These are calculated values, not measured ones: maximum atomic spin moment, change in volume per atom, distance to the site's neighbours and substitution energy for 6 selenium-doped crystals, computed with PBEsol using VASP.

```json
[
  {"crystal": "KFeCl4", "crystal structure": "P2_1/c", "defect": "Se-doped, cell of 24 atoms", "max. spin moment of an atom (μB)": 3.724, "change in volume (%)": -0.94, "mean distance to neighbours (Å)": 2.2177, "substitution energy (eV)": 2.2},
  {"crystal": "AlH6ClO4", "crystal structure": "C2/c", "defect": "Se-doped, cell of 48 atoms", "max. spin moment of an atom (μB)": 0.511, "change in volume (%)": 1.21, "mean distance to neighbours (Å)": 2.2705, "substitution energy (eV)": 3.3},
  {"crystal": "CsCl", "crystal structure": "CsCl type", "defect": "Se-doped, cell of 32 atoms", "max. spin moment of an atom (μB)": 0.478, "change in volume (%)": 1.10, "mean distance to neighbours (Å)": 3.5932, "substitution energy (eV)": 3.4},
  {"crystal": "Mg3Br4F2", "crystal structure": "I4/mmm", "defect": "Se-doped, cell of 36 atoms", "max. spin moment of an atom (μB)": 0.464, "change in volume (%)": -0.10, "mean distance to neighbours (Å)": 2.6792, "substitution energy (eV)": 2.3},
  {"crystal": "Cs2YAgCl6", "crystal structure": "Fm-3m", "defect": "Se-doped, cell of 30 atoms", "max. spin moment of an atom (μB)": 0.430, "change in volume (%)": 0.80, "mean distance to neighbours (Å)": 2.6388, "substitution energy (eV)": 2.9},
  {"crystal": "NaAgBr2", "crystal structure": "R-3m", "defect": "Se-doped, cell of 28 atoms", "max. spin moment of an atom (μB)": 0.217, "change in volume (%)": -0.50, "mean distance to neighbours (Å)": 2.7982, "substitution energy (eV)": 1.9}
]
```

Se-doped NaAgBr2 sits at the low end with a substitution energy of 1.9 eV, and Se-doped CsCl at the high end with 3.4 eV. There is a tendency for the change in volume per atom to be larger where the substitution energy is higher. The trend breaks for Se-doped KFeCl4 and Se-doped NaAgBr2. Although Se-doped KFeCl4 has the higher substitution energy of the two (2.2 eV and 1.9 eV), its change in volume per atom is smaller, at -0.94 % against -0.50 %. All defects here are neutral. Their energies refer to atoms exchanged with the pure elements.